Electron affinity and band gap of films with (010) faces

Below are the electron affinity and band gap of 11 films with (010) faces. They were calculated with PBE. The program was CP2K 2026.2. Before these calculations, the structures were relaxed with another method. That method was PBEsol.

```
crystal         crystal structure              film  electron affinity (eV)  band gap (eV)
Mg2CdO3(010)                 Immm             8.9 Å                     3.1            1.9
SiGe4Sn(010)                 Imm2   4.1 Å, H-capped                     3.3            1.4
La2MgTiO6(010)             P2_1/c             8.4 Å                     2.8            3.1
Cd4Te2SeS(010)                 Cm            11.0 Å                     4.1            1.3
In6AsP5(010)                   Cm            12.5 Å                     4.2            1.0
KHS(010)                   P2_1/m             9.7 Å                     1.8            3.1
AlIn2N3(010)                 Imm2            15.2 Å                     4.5            0.6
PdPtSe4(010)               P2_1/c             5.9 Å                     4.2            1.0
YTaO4(010)                   P2/c            10.8 Å                     3.5            4.2
Si3Sn(010)                   Fmm2  19.2 Å, H-capped                     3.9            0.5
GaBSO2(010)                  Ima2            18.0 Å                     5.0            1.2
```

The electron affinity ranges from 1.8 eV for KHS(010) to 5.0 eV for GaBSO2(010). The table shows a tendency. The electron affinity mostly falls as the band gap grows. Compare GaBSO2(010) with Si3Sn(010). The band gap is larger for GaBSO2(010) (1.2 eV against 0.5 eV). The electron affinity is larger for GaBSO2(010) (5.0 eV against 3.9 eV). This runs against the tendency. The tendency also fails for YTaO4(010) and Mg2CdO3(010). Here YTaO4(010) has a larger band gap (4.2 eV versus 1.9 eV). Its electron affinity, however, is larger (3.5 eV versus 3.1 eV).